## Table of maximum atomic spin moment, mean nearest-neighbour distance, work function and surface energy for films with (110) faces

I ran PBEsol calculations in Quantum ESPRESSO on 12 films with (110) faces to get their maximum atomic spin moment, mean nearest-neighbour distance, work function and surface energy. The table gives the results.

| crystal | crystal structure | film | max. spin moment of an atom (μB) | mean nearest-neighbour distance (Å) | work function (eV) | surface energy (J/m²) |
|---|---|---|---|---|---|---|
| Co2Ni(110) | I4/mmm | 6.9 Å | 1.9 | 2.38 | 4.8 | 2.85 |
| MnGaCo2(110) | Heusler | 4.0 Å | 3.2 | 2.41 | 4.6 | 2.38 |
| FeRh(110) | CsCl type | 6.3 Å | 3.2 | 2.53 | 5.0 | 2.27 |
| NiPt(110) | P4/mmm | 7.6 Å | 0.8 | 2.56 | 5.4 | 2.45 |
| AlFe(110) | CsCl type | 4.0 Å | 2.2 | 2.53 | 4.5 | 2.02 |
| NbVO4(110) | I4_1md | 7.0 Å | 1.0 | 1.88 | 5.3 | 1.02 |
| NiCu(110) | P4/mmm | 5.3 Å | 0.8 | 2.43 | 4.9 | 2.28 |
| MnNi2Sn(110) | Heusler | 8.4 Å | 3.7 | 2.50 | 4.5 | 1.48 |
| MnCoNi2(110) | F-43m | 7.9 Å | 3.5 | 2.37 | 4.7 | 2.22 |
| MnNi2Ge(110) | Heusler | 4.0 Å | 3.7 | 2.42 | 4.4 | 1.60 |
| FeCo(110) | CsCl type | 11.9 Å | 2.8 | 2.39 | 5.0 | 2.64 |
| CoNi(110) | P4/mmm | 8.6 Å | 1.9 | 2.40 | 4.9 | 2.83 |

The 4 crystals that contain manganese have a mean maximum atomic spin moment of 3.5 μB, the others one of 1.8 μB. There is a tendency for the work function to be smaller in crystals whose maximum atomic spin moment is larger, but it does not hold for every pair. FeRh(110) does not fit this: its maximum atomic spin moment is larger than that of Co2Ni(110) (3.2 μB against 1.9 μB), yet its work function is larger (5.0 eV against 4.8 eV). MnCoNi2(110) and AlFe(110) likewise break the pattern. Of the two, MnCoNi2(110) has the larger maximum atomic spin moment, 3.5 μB against 2.2 μB for AlFe(110). Even so, the work function I obtained for MnCoNi2(110), 4.7 eV, is larger than the 4.5 eV of AlFe(110).